In the table I have put together the defect formation energy, maximum atomic spin moment, density of states near the Fermi level and maximum shift of a host atom of 6 point defects in crystals that contain iron. I calculated every value myself in VASP at the PBE level.

| crystal | crystal structure | defect | defect formation energy (eV) | max. spin moment of an atom (μB) | DOS within 0.4 eV of the Fermi level (states/eV per atom) | max. shift of a host atom (Å) |
|---|---|---|---|---|---|---|
| AlFe2B2 | Cmmm | Al-on-Fe antisite, cell of 25 atoms | 2.129 | 1.311 | 0.400 | 0.110 |
| Mg3FeB8 | Cmmm | Mg vacancy (site 1 of 2), cell of 23 atoms | 1.934 | 1.722 | 0.325 | 0.119 |
| Fe | I4/mmm | C interstitial, cell of 33 atoms | 0.336 | 1.819 | 1.242 | 0.143 |
| Fe2Co3 | I4/mmm | Co vacancy (14-fold site), cell of 24 atoms | 1.461 | 2.774 | 0.772 | 0.071 |
| Fe2Co3Pt3 | P-4m2 | Fe-on-Co antisite (next to 4 Co, 4 Fe and 4 Pt), cell of 32 atoms | 0.005 | 2.993 | 0.929 | 0.046 |
| MnFePd6 | Fm-3m | Pd-on-Mn antisite, cell of 32 atoms | 1.057 | 3.904 | 0.970 | 0.019 |

At the top of the range for density of states near the Fermi level is the C interstitial in Fe with 1.242 states/eV per atom, and at the bottom is the Mg vacancy in Mg3FeB8 with 0.325 states/eV per atom. In general I found that a higher density of states near the Fermi level goes together with a lower defect formation energy, but not in every case. For the Al-on-Fe antisite in AlFe2B2 and the Mg vacancy in Mg3FeB8, the relation is reversed. The density of states near the Fermi level of the Al-on-Fe antisite in AlFe2B2 is higher (0.400 states/eV per atom against 0.325 states/eV per atom), but its defect formation energy is higher (2.129 eV against 1.934 eV).

The defects are neutral, and their energies are for atoms exchanged with the pure elements.